**Table of volume per atom, bulk modulus and transverse speed of sound for crystals that contain barium**

The 12 crystals that contain barium in the table are listed with their volume per atom, bulk modulus and transverse speed of sound. These were obtained from calculations with MACE-MPA-0+D3(BJ) in MACE.

| crystal | volume per atom (Å³) | bulk modulus (GPa) | transverse speed of sound (km/s) |
|---|---|---|---|
| Ba2CaTi3O9 (P-3m1) | 12.430 | 183 | 4.463 |
| Ba2SrTi3O9 (P-3m1) | 12.588 | 181 | 4.423 |
| Ba3HfTi2O9 (P-3m1) | 13.427 | 171 | 3.917 |
| BaSrHfTiO6 (F-43m) | 13.347 | 173 | 3.895 |
| Ba3ZrHf2O9 (Cmmm) | 14.814 | 162 | 3.593 |
| Ba3HfTi2O9 (Amm2) | 13.726 | 130 | 3.562 |
| Ba2SrTi3O9 (P3m1) | 12.748 | 127 | 3.452 |
| Ba2GdSbO6 (Fm-3m) | 15.439 | 128 | 3.261 |
| BaSr4O5 (Immm) | 17.946 | 87 | 3.209 |
| Ba3Sn2O7 (I4/mmm) | 15.708 | 118 | 3.085 |
| Ba3SrO8 (Immm) | 16.497 | 86 | 2.466 |
| BaSrTeO (P4/mmm) | 30.912 | 41 | 2.361 |

The volume per atom ranges from 12.430 Å³ for Ba2CaTi3O9 to 30.912 Å³ for BaSrTeO. In most cases, a crystal whose volume per atom is larger has a lower transverse speed of sound. Compare Ba3HfTi2O9 (P-3m1) with Ba2SrTi3O9 (P3m1): the volume per atom is 13.427 Å³ and 12.748 Å³, so Ba3HfTi2O9 (P-3m1) has the larger volume per atom. The transverse speed of sound of Ba3HfTi2O9 (P-3m1) (3.917 km/s) is nevertheless higher than that of Ba2SrTi3O9 (P3m1) (3.452 km/s). Compare Ba2SrTi3O9 (P-3m1) and Ba2SrTi3O9 (P3m1): volume per atom 12.588 Å³ and 12.748 Å³, transverse speed of sound 4.423 km/s and 3.452 km/s. The first pair is close, the second is not.